For 8 crystals of space group Cmmm that contain platinum, the table shows lattice parameter a and transverse speed of sound. These are results of SevenNet-l3i5 calculations run in SevenNet.

| crystal | a (Å) | transverse speed of sound (km/s) |
|---|---|---|
| LaZnPt4 | 5.5975 | 1.62 |
| LaZn2Pt3 | 5.2829 | 1.71 |
| Mn3Zn4Pt | 7.2823 | 1.78 |
| ThLaPt4Si4 | 6.0670 | 1.85 |
| LaNiPt4 | 5.5066 | 1.93 |
| AlCu2Pt | 5.1682 | 2.05 |
| LaNi2Pt3 | 5.1548 | 2.05 |
| Mn2Ni9Pt | 5.0541 | 2.62 |

- On the whole, the lattice parameter a is smaller where the transverse speed of sound is higher.
- Mn3Zn4Pt goes against this. Its transverse speed of sound is higher than that of LaZnPt4 (1.78 km/s against 1.62 km/s), yet its lattice parameter a is larger (7.2823 Å against 5.5975 Å).
- The transverse speed of sound ranges from 1.62 km/s for LaZnPt4 to 2.62 km/s for Mn2Ni9Pt.
- Mean transverse speed of sound: 2.20 km/s for the 3 crystals that contain nickel, 1.80 km/s for the rest.